The table lists the band gap, effective hole mass, volume per atom and density of 11 crystals of four elements, calculated with PBEsol in CP2K.

| crystal | band gap (eV) | hole mass (mₑ) | volume per atom (Å³) | density (g/cm³) |
|---|---|---|---|---|
| Y2TaNbO8 (P2) | 3.49 | 1.74 | 12.07 | 6.65 |
| Ba2VGaO6 (Fm-3m) | 1.49 | 1.16 | 12.42 | 6.57 |
| Ba3Ti2SnO9 (P4/mmm) | 1.73 | 1.13 | 13.40 | 6.36 |
| LaYNb2O8 (C2) | 3.47 | 1.76 | 12.94 | 5.79 |
| Ba2SrTi3O9 (P3m1) | 2.13 | 1.33 | 12.52 | 5.75 |
| NaLiIn2Te4 (I422) | 0.35 | 0.42 | 29.53 | 5.41 |
| La2ScAlO6 (Cm) | 3.08 | 2.25 | 15.25 | 4.85 |
| Nb2B2SO7 (Cm) | 1.03 | 1.31 | 10.10 | 4.81 |
| Al2Ga2InAs5 (Cm) | 0.53 | 0.10 | 24.39 | 4.65 |
| TiGeN2O (Cc) | 2.51 | 1.72 | 15.67 | 3.49 |
| ScGa2BP4 (Pm) | 0.53 | 0.65 | 19.10 | 3.47 |

The effective hole mass and the band gap tend to rise together: where the effective hole mass is larger, the band gap is usually larger. Compare La2ScAlO6 and Y2TaNbO8: the effective hole mass of La2ScAlO6 is larger (2.25 mₑ against 1.74 mₑ), while its band gap of 3.08 eV is smaller than the 3.49 eV of Y2TaNbO8. A further case is Nb2B2SO7 against Ba3Ti2SnO9: effective hole mass of 1.31 mₑ for Nb2B2SO7 and 1.13 mₑ for Ba3Ti2SnO9, so Nb2B2SO7 has the larger effective hole mass, whereas the band gap of Nb2B2SO7 is smaller (1.03 eV against 1.73 eV). Of all entries, La2ScAlO6 reaches the largest effective hole mass with 2.25 mₑ, while Al2Ga2InAs5 stays at 0.10 mₑ, the smallest value listed.

Calculations with PBEsol usually yield band gaps that are smaller than measured.